## Table of formation energy and volume per atom for crystals of three elements

VASP calculations at the PBE+rVV10L level gave the formation energy and volume per atom of the 10 crystals of three elements listed here.

```
crystal,structure,formation energy (eV/atom),volume per atom (Å³)
NiCu6Pt,P4/mmm,-0.056,12.165
Hg2TeSe,P3m1,-0.121,33.097
Ta2Ni3Ru3,Pmmm,-0.288,13.486
MoTeSe,P-3m1,-0.444,23.112
Al3InN4,Pm-3m,-0.684,9.781
TiSn2S6,P-3m1,-0.747,22.276
LaIr3Si2,P6/mmm,-0.931,16.939
WMoS4,P-6m2,-0.931,18.304
Ti2SeS3,P3m1,-1.165,20.201
LiBiO3,R-3c,-1.264,12.377
```

The largest volume per atom belongs to Hg2TeSe, the smallest to Al3InN4. Knowing the formation energy of a crystal in this table says little about its volume per atom. The 3 crystals that contain selenium have a mean volume per atom of 25.470 Å³, the others one of 15.047 Å³.